The following table contains calculated transverse speed of sound, mean nearest-neighbour distance and longitudinal speed of sound for 9 elemental crystals. All calculations used vdW-DF-C09 and were run in SIESTA.

```
crystal  structure  transverse speed of sound (km/s)  mean nearest-neighbour distance (Å)  longitudinal speed of sound (km/s)
Si             R-3                              4.98                               2.3806                               8.075
Si            Ia-3                              4.86                               2.3586                               8.079
Si            Cmcm                              4.56                               2.3601                               8.060
Rh             fcc                              3.68                               2.6794                               6.431
Mo             bcc                              3.56                               2.7182                               6.669
Co             fcc                              3.53                               2.4534                               6.618
Fe             bcc                              3.35                               2.4216                               5.718
Ir             fcc                              3.18                               2.7171                               5.447
Pd             fcc                              2.09                               2.7386                               4.776
```

In most cases, a crystal whose mean nearest-neighbour distance is larger has a longitudinal speed of sound that is lower. A comparison of Mo and Fe runs against this tendency. Mo has the larger mean nearest-neighbour distance of the two (2.7182 Å against 2.4216 Å), while its longitudinal speed of sound (6.669 km/s) is higher than that of Fe (5.718 km/s). The values of mean nearest-neighbour distance span the interval between 2.3586 Å, for Si (Ia-3), and 2.7386 Å, for Pd.